The following table summarizes calculated electron affinity and ionisation energy for 8 films with (0001) faces. The calculations employed PBE+D3(BJ) as implemented in Quantum ESPRESSO 7.5. All calculations were performed on structures previously relaxed at the PBEsol level.

```
crystal,crystal structure,film,electron affinity (eV),ionisation energy (eV)
C(0001),P6_3/mmc,"6.2 Å, H-capped",0.980,3.563
Al2O3(0001),R-3c,10.9 Å,1.689,6.507
CaMg2Sb2(0001),P-3m1,14.9 Å,2.719,3.878
Si3N4(0001),P6_3/m,7.3 Å,3.813,5.772
Bi(0001),R-3m,3.9 Å,4.143,4.644
In2O3(0001),R-3c,4.9 Å,4.338,5.571
SiO2(0001),P3_121,9.1 Å,4.681,8.362
GeO2(0001),P3_221,9.5 Å,4.819,8.188
```

The ionisation energy ranges from 3.563 eV for C(0001) to 8.362 eV for SiO2(0001). In general, the ionisation energy is higher where the electron affinity is larger, although the relation is not strict. This tendency is not without exceptions. Although Bi(0001) has the larger electron affinity (4.143 eV against 1.689 eV for Al2O3(0001)), its ionisation energy of 4.644 eV is lower than that of Al2O3(0001), 6.507 eV. Crystals that contain oxygen, 4 in number, show a mean ionisation energy of 7.157 eV, whereas the others show a mean of 4.464 eV.